For 7 films that contain mercury we calculated the electron affinity and minimum direct gap with LDA, using VASP, and the results are collected in the following table. All structures used here had first been relaxed with r2SCAN.

| crystal | crystal structure | film | electron affinity (eV) | minimum direct gap (eV) |
|---|---|---|---|---|
| HgP4(010) | P2_1/c | 7.8 Å | 4.7 | 0.615 |
| Hg2TeS(11-20) | R3m | 8.8 Å | 4.7 | 0.684 |
| CdHgTeSe(11-20) | P3m1 | 6.8 Å | 4.5 | 1.189 |
| MgHgTe2(11-20) | R3m | 6.9 Å | 4.3 | 1.197 |
| HgGeS(11-20) | P3m1 | 7.1 Å | 4.4 | 1.198 |
| BeCdHgSe3(11-20) | P3m1 | 8.1 Å | 4.6 | 1.248 |
| ZnHgSe2(11-20) | P3m1 | 4.1 Å | 4.1 | 1.907 |

As a rule of thumb for this table, the minimum direct gap is smaller in crystals whose electron affinity is larger. The tendency does not hold everywhere. Compare BeCdHgSe3(11-20) and MgHgTe2(11-20): the electron affinity is 4.6 eV for BeCdHgSe3(11-20) and 4.3 eV for MgHgTe2(11-20), while the minimum direct gap is 1.248 eV for BeCdHgSe3(11-20) and 1.197 eV for MgHgTe2(11-20), so the minimum direct gap of BeCdHgSe3(11-20) is larger.